### Calculated bulk modulus, transverse speed of sound and shear modulus of crystals that contain germanium

The table below lists the bulk modulus, transverse speed of sound and shear modulus of 13 crystals that contain germanium, all calculated with PBEsol in the unnamed code.

| crystal | structure | bulk modulus (GPa) | transverse speed of sound (km/s) | shear modulus (GPa) |
|---|---|---|---|---|
| Mn3Ge | Pm-3n | 245.0 | 3.1 | 84 |
| MnFe2Ge | Heusler | 243.7 | 2.6 | 63 |
| HfGeO4 | I4_1/amd | 212.7 | 3.5 | 90 |
| Mo2Si3Ge | P4mm | 208.3 | 5.0 | 177 |
| MoSiGe | Fdd2 | 194.2 | 3.6 | 101 |
| TiMoGe2 | P4mm | 166.3 | 3.4 | 91 |
| RuSiGe | P4/nmm | 165.1 | 3.4 | 84 |
| Si13Ge | R3 | 92.1 | 4.9 | 61 |
| Si7Ge4Pb | Cm | 75.6 | 3.3 | 46 |
| YMgGe | P6_3/mmc | 69.0 | 3.1 | 47 |
| MgAg2GeSe2S2 | Fmm2 | 59.2 | 1.8 | 16 |
| Ga2GeTe | I-42d | 51.5 | 2.4 | 30 |
| Ge3Sn3Te3SeS2 | Cm | 43.4 | 2.2 | 28 |

The bulk modulus and the shear modulus tend to rise together: most crystals with a higher bulk modulus also have a higher shear modulus. A case that does not fit is that of MnFe2Ge and TiMoGe2. The bulk modulus is 243.7 GPa for MnFe2Ge and 166.3 GPa for TiMoGe2, and the shear modulus is 63 GPa and 91 GPa, so the crystal with the higher bulk modulus here has the lower shear modulus. Of all the entries, Ge3Sn3Te3SeS2 shows the lowest bulk modulus and Mn3Ge the highest, with values of 43.4 GPa and 245.0 GPa respectively.